Computed volume per atom and density for crystals of three elements

Using MACE-MPA-0 in MACE 0.3.16, we calculated the volume per atom and density of 12 crystals of three elements, and the results are listed below. For mean atomic mass, the formula is all that is needed, so this column is not a calculated property.

```
crystal            volume per atom (Å³)  mean atomic mass (u)  density (g/cm³)
InAuPd (P6_3/mmc)                  18.3                139.40             12.7
Zn2Hg3Te5 (Imm2)                   34.0                137.05              6.7
Pd3Bi2Se2 (C2/m)                   22.6                127.88              9.4
La2AsN (P4/mmm)                    24.5                 91.69              6.2
TaNbCo4 (P-6m2)                    12.8                 84.93             11.0
NiPtSi2 (Pmn2_1)                   13.8                 77.49              9.3
Ta4Al11Pt (C222)                   15.4                 75.98              8.2
BaHf2O5 (C2/m)                     15.3                 71.79              7.8
MnFeNi2 (I-4m2)                    11.6                 57.04              8.1
CoNi3Si4 (P2_1/m)                  11.9                 43.42              6.0
MnGeO3 (R3c)                       10.6                 35.11              5.5
Mg3Zn4O7 (R3m)                     12.3                 31.89              4.3
```

- There is a general tendency for the mean atomic mass to be higher in crystals whose volume per atom is larger.
- Exceptions exist. For La2AsN, the volume per atom is 24.5 Å³ and the mean atomic mass 91.69 u, for InAuPd they are 18.3 Å³ and 139.40 u, so the volume per atom of La2AsN is larger while its mean atomic mass is lower.
- Of all entries, Zn2Hg3Te5 has the largest volume per atom at 34.0 Å³, and MnGeO3 has the smallest volume per atom at 10.6 Å³.